## The minimum optical phonon frequency, maximum zone-centre phonon frequency without LO shift and isotopically pure lattice thermal conductivity at 300 K of crystals that contain strontium

The table below lists the minimum optical phonon frequency, maximum zone-centre phonon frequency without LO shift and isotopically pure lattice thermal conductivity at 300 K of 6 crystals that contain strontium, all calculated at the PBEsol level with GPAW 26.7.0.

| crystal | structure | min. optical phonon at Γ (cm⁻¹) | max. phonon at Γ, no LO shift (cm⁻¹) | lattice thermal conductivity at 300 K, single isotopes (W/(m K)) |
|---|---|---|---|---|
| Sr2TiO4 | I4/mmm | 113.47 | 560 | 6 |
| SrZn2P2 | P-3m1 | 82.61 | 299 | 9 |
| Sr2PCl | R-3m | 94.01 | 244 | 2 |
| SrCd2As2 | P-3m1 | 59.15 | 170 | 3 |
| Sr2AsBr | R-3m | 66.15 | 157 | 2 |
| SrBr2 | fluorite | 107.63 | 113 | 2 |

A higher maximum zone-centre phonon frequency without LO shift tends to accompany a higher isotopically pure lattice thermal conductivity at 300 K in this table. The tendency does not hold for Sr2TiO4 and SrZn2P2. Although the maximum zone-centre phonon frequency without LO shift of Sr2TiO4 is higher (560 cm⁻¹ as against 299 cm⁻¹), its isotopically pure lattice thermal conductivity at 300 K of 6 W/(m K) is lower than the 9 W/(m K) of SrZn2P2.